# Calculated values: maximum shift of a host atom and outward shift of the neighbours of point defects in crystals that contain tellurium

For 13 point defects in crystals that contain tellurium, the maximum shift of a host atom and outward shift of the neighbours given below were calculated with PBEsol using GPAW.

<table>
<tr><th>crystal</th><th>crystal structure</th><th>defect</th><th>max. shift of a host atom (Å)</th><th>mean outward shift of neighbours (Å)</th></tr>
<tr><td>MoTe2</td><td>–</td><td>Mo-on-Te antisite, sheet, cell of 36 atoms</td><td>0.32</td><td>0.29</td></tr>
<tr><td>Zn2HgTe2Se</td><td>P3m1</td><td>Te-on-Hg antisite, cell of 24 atoms</td><td>0.71</td><td>0.11</td></tr>
<tr><td>ScTaGe2Te2</td><td>P4mm</td><td>Te-on-Ge antisite, cell of 24 atoms</td><td>0.17</td><td>0.09</td></tr>
<tr><td>ScGeSbTe4</td><td>–</td><td>Te-on-Sb antisite, sheet, cell of 28 atoms</td><td>1.41</td><td>0.08</td></tr>
<tr><td>LiInTe2</td><td>P3m1</td><td>In-on-Te antisite (next to 3 In and 1 Li), cell of 36 atoms</td><td>1.07</td><td>0.05</td></tr>
<tr><td>GaCuTeS</td><td>R3m</td><td>Cu-on-Ga antisite, cell of 28 atoms</td><td>0.11</td><td>0.00</td></tr>
<tr><td>RhTe</td><td>NiAs type</td><td>Rh vacancy, cell of 31 atoms</td><td>0.14</td><td>-0.02</td></tr>
<tr><td>HfTe2</td><td>–</td><td>Hf vacancy, sheet, cell of 35 atoms</td><td>0.07</td><td>-0.04</td></tr>
<tr><td>SnPb3TeSe2S</td><td>Pmmm</td><td>Se vacancy, cell of 31 atoms</td><td>0.28</td><td>-0.07</td></tr>
<tr><td>Bi4Te5Se</td><td>–</td><td>Te vacancy (site 1 of 3), sheet, cell of 19 atoms</td><td>0.35</td><td>-0.09</td></tr>
<tr><td>Ge4TeSeS2</td><td>–</td><td>Ge-on-Se antisite, sheet, cell of 32 atoms</td><td>0.22</td><td>-0.12</td></tr>
<tr><td>Bi2Te3</td><td>–</td><td>Bi vacancy, sheet, cell of 34 atoms</td><td>0.69</td><td>-0.36</td></tr>
<tr><td>Zn4TeSeS2</td><td>P3m1</td><td>Te vacancy (site 1 of 2), cell of 47 atoms</td><td>0.68</td><td>-0.39</td></tr>
</table>

Of all entries, the largest outward shift of the neighbours belongs to the Mo-on-Te antisite in MoTe2 (0.29 Å) and the smallest outward shift of the neighbours to the Te vacancy in Zn4TeSeS2 (-0.39 Å). Knowing the maximum shift of a host atom of one of these crystals gives little indication of its outward shift of the neighbours.